We calculated elastic constant C12, lattice parameter a and density for 7 crystals with the zinc-blende structure. The method was vdW-DF-cx and the program was SIESTA 5.4.2. The results are collected in the table below. One column needs no calculation at all. The mean atomic mass comes straight from the chemical formula.

| crystal | C12 (GPa) | a (Å) | mean atomic mass (u) | density (g/cm³) |
|---|---|---|---|---|
| TaGe | 97 | 5.79 | 126.79 | 8.66 |
| GePb | 31 | 6.40 | 139.91 | 7.09 |
| SiC | 133 | 4.39 | 20.05 | 3.15 |
| GaAs | 47 | 5.74 | 72.32 | 5.09 |
| GeSn | 37 | 6.19 | 95.67 | 5.36 |
| HgSe | 61 | 6.12 | 139.78 | 8.12 |
| InP | 51 | 5.93 | 72.90 | 4.64 |

The elastic constant C12 is highest for SiC (133 GPa) and lowest for GePb (31 GPa). Most crystals with a larger lattice parameter a have a lower elastic constant C12. This is a tendency, not a strict rule. Not every pair fits. Compare HgSe (lattice parameter a 6.12 Å, elastic constant C12 61 GPa) with GaAs (lattice parameter a 5.74 Å, elastic constant C12 47 GPa). The lattice parameter a is larger for HgSe, and yet the elastic constant C12 is higher. TaGe has a lattice parameter a of 5.79 Å and GaAs one of 5.74 Å, so the two are nearly equal in this respect. Their elastic constant C12 tells a different story: 97 GPa for TaGe, 47 GPa for GaAs.